Calculated transverse speed of sound and lattice parameter a for crystals with the Heusler structure

The numbers below are calculated, not measured. They give transverse speed of sound and lattice parameter a for 16 crystals with the Heusler structure, from SevenNet-0 runs in SevenNet.

| crystal | transverse speed of sound (km/s) | a (Å) |
|---|---|---|
| FeCo2Pb | 1.427 | 6.0774 |
| TaWMo2 | 1.785 | 6.4113 |
| LiSc2Co | 2.069 | 6.4654 |
| AlFeCo2 | 2.921 | 5.7044 |
| TiTaW2 | 1.583 | 6.4119 |
| GaFeCo2 | 2.542 | 5.7235 |
| LiCo2Si | 3.268 | 5.4786 |
| TaW2Mo | 1.420 | 6.4226 |
| MgFeCo2 | 2.739 | 5.8373 |
| VCr2Sn | 0.953 | 6.0878 |
| InFeCo2 | 2.187 | 5.9675 |
| LiIr2Si | 2.145 | 5.8202 |
| VMn2Sn | 2.682 | 6.0307 |
| Mn2FeIr | 1.925 | 5.9201 |
| Al2CoRh | 2.484 | 5.8819 |
| LiGa2Co | 1.645 | 5.8845 |

There is a rough inverse trend. A higher transverse speed of sound mostly comes with a smaller lattice parameter a. Compare LiSc2Co with FeCo2Pb. LiSc2Co has a higher transverse speed of sound (2.069 km/s against 1.427 km/s). Its lattice parameter a, though, is larger: 6.4654 Å against 6.0774 Å. The transverse speed of sound ranges from 0.953 km/s for VCr2Sn to 3.268 km/s for LiCo2Si. The series AlFeCo2 2.921 km/s, GaFeCo2 2.542 km/s, InFeCo2 2.187 km/s changes just one element, down a group. The transverse speed of sound drops each time.